The band gap and ionisation energy of sheets that contain bismuth

The table lists the band gap and ionisation energy of 8 sheets that contain bismuth, calculated with r2SCAN+rVV10 in VASP.

```
crystal,form,band gap (eV),ionisation energy (eV)
BiSb5Te6Se3,2 layers,0.587,5.033
GeSnBi4Te8,2 layers,0.808,5.078
Bi4Sb2Te8S,2 layers,0.681,5.192
Bi2Sb2Te4SeS,single layer,0.930,5.301
Bi2Te3,"turned 180°, Te over Te",1.112,5.469
AgBiP2Se6,2 layers,1.772,5.737
BiSbTeSe2,single layer,1.131,5.796
Bi2Se2S,single layer,1.225,6.246
```

With 6.246 eV, the ionisation energy of Bi2Se2S is the highest in the table. The ionisation energy of BiSb5Te6Se3, 5.033 eV, is the lowest. As a tendency, a higher ionisation energy goes with a larger band gap. A few crystals may depart from it. Not every pair follows the tendency. Bi4Sb2Te8S has the higher ionisation energy (5.192 eV, compared with 5.078 eV for GeSnBi4Te8), yet its band gap is smaller (0.681 eV, compared with 0.808 eV). A mean ionisation energy of 5.623 eV is found for the 5 crystals that contain selenium, against 5.246 eV for the remaining ones.